### Films that contain ruthenium: work function and density of states near the Fermi level

Here we collect 8 films that contain ruthenium together with their work function and density of states near the Fermi level. Every value was calculated with PBEsol, using VASP.

| crystal | crystal structure | film | work function (eV) | DOS within 0.2 eV of the Fermi level (states/eV per atom) |
|---|---|---|---|---|
| AlCo2Ru(110) | – | 8 Å, Ru at the surface | 5.338 | 1.09 |
| NiRu4(10-10) | – | 12 Å, Ni at the surface | 5.135 | 1.16 |
| PtRu(11-20) | WC type | 6.9 Å | 5.103 | 1.51 |
| RuRe(11-20) | R-3m | 6.8 Å | 4.577 | 1.00 |
| Al2Ru(10-10) | CdI2 type | 4.9 Å | 4.460 | 0.63 |
| TiRu2Si(110) | – | 15 Å, Si at the surface | 4.442 | 0.31 |
| Ti2Al3Ru(010) | – | 12 Å, Ru at the surface | 4.417 | 0.79 |
| Ti7Ru14Si5Pb2(110) | – | 15 Å, Pb at the surface | 4.190 | 0.48 |

If we compare two crystals, the one with the larger work function will in most cases also have the higher density of states near the Fermi level. One exception: AlCo2Ru(110) has a larger work function than PtRu(11-20) (5.338 eV against 5.103 eV), while its density of states near the Fermi level is lower (1.09 states/eV per atom against 1.51 states/eV per atom). Of the crystals in the table, 3 contain titanium. Their mean density of states near the Fermi level is 0.53 states/eV per atom, while that of the others is 1.08 states/eV per atom.